We ran PBEsol calculations in Quantum ESPRESSO for 6 crystals of four elements. The table shows the resulting longitudinal speed of sound, transverse speed of sound, lattice thermal conductivity at 300 K and Young's modulus.

<table>
<tr><th>crystal</th><th>structure</th><th>longitudinal speed of sound (km/s)</th><th>transverse speed of sound (km/s)</th><th>lattice thermal conductivity at 300 K (W/(m K))</th><th>Young's modulus (GPa)</th></tr>
<tr><td>Al2InAsP2</td><td>I-4m2</td><td>5.85</td><td>3.2</td><td>25.6</td><td>99.27</td></tr>
<tr><td>CaLi2SiO4</td><td>I-42m</td><td>7.62</td><td>4.3</td><td>7.1</td><td>141.07</td></tr>
<tr><td>Ba2MgWO6</td><td>Fm-3m</td><td>5.79</td><td>3.3</td><td>6.3</td><td>202.42</td></tr>
<tr><td>MgZnAl4O8</td><td>F-43m</td><td>9.02</td><td>5.0</td><td>25.6</td><td>257.27</td></tr>
<tr><td>Ba2TaAlO6</td><td>Fm-3m</td><td>6.43</td><td>3.7</td><td>8.5</td><td>266.06</td></tr>
<tr><td>AlB2AsP2</td><td>I-4m2</td><td>8.39</td><td>5.1</td><td>113.4</td><td>214.65</td></tr>
</table>

- The highest longitudinal speed of sound is found for MgZnAl4O8 (9.02 km/s), the lowest longitudinal speed of sound for Ba2MgWO6 (5.79 km/s).
- Where the transverse speed of sound is higher, the longitudinal speed of sound is usually higher too.
- Ba2MgWO6 and Al2InAsP2 break the trend. With 3.3 km/s, the transverse speed of sound of Ba2MgWO6 is higher than the 3.2 km/s of Al2InAsP2. The longitudinal speed of sound of Ba2MgWO6 is lower, though: 5.79 km/s against 5.85 km/s.